### A look at density and volume per atom in crystals of three elements

What follows are the calculated density and volume per atom of 16 crystals of three elements. The method was PBE, and the program was VASP.

| crystal | density (g/cm³) | volume per atom (Å³) |
|---|---|---|
| Cs3Pb2S3 (P6/mmm) | 2.8 | 66.6 |
| Tb4WO (I4/mmm) | 7.1 | 32.4 |
| TiTl2Te3 (P-3m1) | 7.3 | 32.0 |
| ZnCd2Se3 (P3m1) | 5.3 | 27.7 |
| Ti2TeS (P-6m2) | 4.6 | 22.9 |
| Hf3SnS4 (P-43m) | 7.4 | 22.0 |
| MgZn4Te (P-3m1) | 5.4 | 21.0 |
| Zn2SnN3 (R-3m) | 3.8 | 21.0 |
| BaHf3H2 (I4/mmm) | 10.3 | 18.1 |
| HgRhSi (P4/nmm) | 10.2 | 18.0 |
| In2SiH2 (I4/mmm) | 5.1 | 16.9 |
| Zn2SnO3 (I-4m2) | 5.7 | 14.5 |
| Y2RhC3 (P6_3/mmc) | 6.1 | 14.3 |
| Zr2TiN3 (P-3m1) | 6.7 | 11.3 |
| BeCdO2 (P4/nmm) | 5.7 | 11.2 |
| GaAl3N4 (P4/mmm) | 4.9 | 8.8 |

- Knowing the volume per atom of a crystal here says little about its density.
- Every density here comes from one relation. It is the mean atomic mass, in u, over the volume per atom, in Å³. Multiplying by 1.6605 gives g/cm³.
- The volume per atom spans a range from 8.8 Å³ for GaAl3N4 to 66.6 Å³ for Cs3Pb2S3.